The work function and density of states near the Fermi level of films with (10-10) faces

The table lists the work function and density of states near the Fermi level of 13 films with (10-10) faces. All values were calculated with PBE in VASP.

| crystal | crystal structure | film | work function (eV) | DOS within 0.2 eV of the Fermi level (states/eV per atom) |
|---|---|---|---|---|
| Sc4In2AsN5(10-10) | – | 11 Å, As at the surface | 4.0 | 0.258 |
| Zn3Ga2(10-10) | – | 12 Å, Ga at the surface | 3.9 | 0.353 |
| TiAl(10-10) | P-3m1 | 7.7 Å | 4.0 | 1.099 |
| Al5W(10-10) | P6_322 | 4.3 Å | 4.5 | 0.704 |
| CoSn(10-10) | P6/mmm | 6.1 Å | 4.3 | 1.202 |
| AlCo(10-10) | R-3m | 5.5 Å | 4.2 | 0.870 |
| CoPdO2(10-10) | R-3m | 5.8 Å | 5.1 | 0.749 |
| Ti2O(10-10) | – | 10 Å, Ti at the surface | 3.6 | 1.249 |
| Zr2TiN3(10-10) | – | 8 Å, Ti at the surface | 3.1 | 0.377 |
| Ti4Al2CN(10-10) | P-3m1 | 7.9 Å | 3.9 | 0.747 |
| La2Sn(10-10) | P6_3/mmc | 9.8 Å | 3.2 | 1.223 |
| IrRu4(10-10) | – | 12 Å, Ir at the surface | 5.3 | 1.089 |
| Sc2VN3(10-10) | – | 8 Å, Sc at the surface | 3.0 | 0.460 |

Sorting by the work function does not sort the density of states near the Fermi level in any clear way. The density of states near the Fermi level is highest for Ti2O(10-10) and lowest for Sc4In2AsN5(10-10). The values are 1.249 states/eV per atom and 0.258 states/eV per atom.